**Calculated elastic constant C11, density of states near the Fermi level, transverse speed of sound and elastic constant C12 of crystals of space group Pm-3m**

The following table lists 13 crystals of space group Pm-3m together with their elastic constant C11, density of states near the Fermi level, transverse speed of sound and elastic constant C12, values that were obtained from PBEsol calculations carried out in VASP.

```
crystal  C11 (GPa)  DOS within 0.2 eV of the Fermi level (states/eV per atom)  transverse speed of sound (km/s)  C12 (GPa)
Sc3AlPb     144.89                                                        0.5                              2.55       2.47
MgSn3S4     152.19                                                        0.1                              2.63      18.69
Sc3BBi      195.13                                                        0.5                              3.35      29.27
Y3InP4      194.14                                                        0.2                              3.19      31.79
KB6         335.05                                                        0.3                              6.63      38.72
La3InO      134.75                                                        0.6                              2.36      42.56
Y3MgN       137.68                                                        1.1                              3.36      47.08
Ti3InC      319.88                                                        0.7                              4.06      78.51
Fe3NiN      287.98                                                        1.2                              3.09      88.64
Hf3NbC4     583.61                                                        0.2                              4.18     117.62
Cr3AlN      498.24                                                        1.1                              4.41     136.87
Co4N        460.71                                                        1.3                              3.64     147.38
Ta3AlC      254.45                                                        1.3                              1.13     204.34
```

Of all the crystals listed, KB6 shows the highest transverse speed of sound (6.63 km/s), while the lowest transverse speed of sound belongs to Ta3AlC (1.13 km/s). There is a general tendency for the transverse speed of sound to increase along with the elastic constant C11: a higher elastic constant C11 usually goes together with a higher transverse speed of sound. The comparison between Ta3AlC and Y3MgN does not fit this picture. The elastic constant C11 of Ta3AlC is 254.45 GPa, higher than the 137.68 GPa of Y3MgN, but the transverse speed of sound of Ta3AlC is lower, at 1.13 km/s compared with 3.36 km/s.